## Computed maximum gap near the Fermi level and distance to the site's neighbours for point defects in crystals that contain aluminium

The table that follows reports the maximum gap near the Fermi level and distance to the site's neighbours of 16 point defects in crystals that contain aluminium, each calculated with r2SCAN in the unnamed plane-wave code.

```
crystal	crystal structure	defect	max. gap near the Fermi level (eV)	mean distance to neighbours (Å)
Al2Ru	Fddd	3.12% Si	0.3	2.61
AlGa2In3N6	P3m1	Sn-doped, cell of 36 atoms	0.3	2.10
AlGa3In2N6	P3m1	P-doped, cell of 48 atoms	0.8	2.21
Al3Ga2Sb5	C2	Si-doped, cell of 30 atoms	1.1	2.64
Al2AsP	Pm	Bi-doped, cell of 48 atoms	1.4	2.63
AlCuSe2	I-42d	25% Ag	1.4	2.60
GaAlAs2	Pmn2_1	Ge-doped, cell of 32 atoms	1.5	2.43
AlAgTe2	I-42d	S-doped, cell of 32 atoms	1.7	2.46
AlGa4P5	Imm2	10% C	1.8	2.02
AlGa2In2P5	Cm	Mg-doped, cell of 30 atoms	1.8	2.50
GaAlN2	R3m	8.33% Sn	2.3	2.08
Al2SiGeO7	Cm	3.57% F	2.4	1.67
YAlO3	Pnma	Pb-doped, cell of 40 atoms	2.6	2.22
AlGa2N3	Imm2	Si-doped, cell of 30 atoms	3.1	1.78
Ba2TaAlO6	Fm-3m	Hf-doped, cell of 40 atoms	3.7	2.05
LiAlO2	P4_12_12	Ga-doped, cell of 32 atoms	5.2	1.84
```

Among these crystals, Si-doped Al3Ga2Sb5 has the largest distance to the site's neighbours at 2.64 Å, while Al2SiGeO7 with 3.57% F has the smallest at 1.67 Å. As a rule, though not without exceptions, a larger maximum gap near the Fermi level goes along with a smaller distance to the site's neighbours in this set. The trend does not hold for Mg-doped AlGa2In2P5 and Sn-doped AlGa2In3N6. Although the maximum gap near the Fermi level of Mg-doped AlGa2In2P5, 1.8 eV, is larger than that of Sn-doped AlGa2In3N6, 0.3 eV, its distance to the site's neighbours is larger, at 2.50 Å against 2.10 Å. Averaged over the 4 crystals that contain oxygen, the distance to the site's neighbours is 1.95 Å, compared with 2.34 Å for the remaining ones.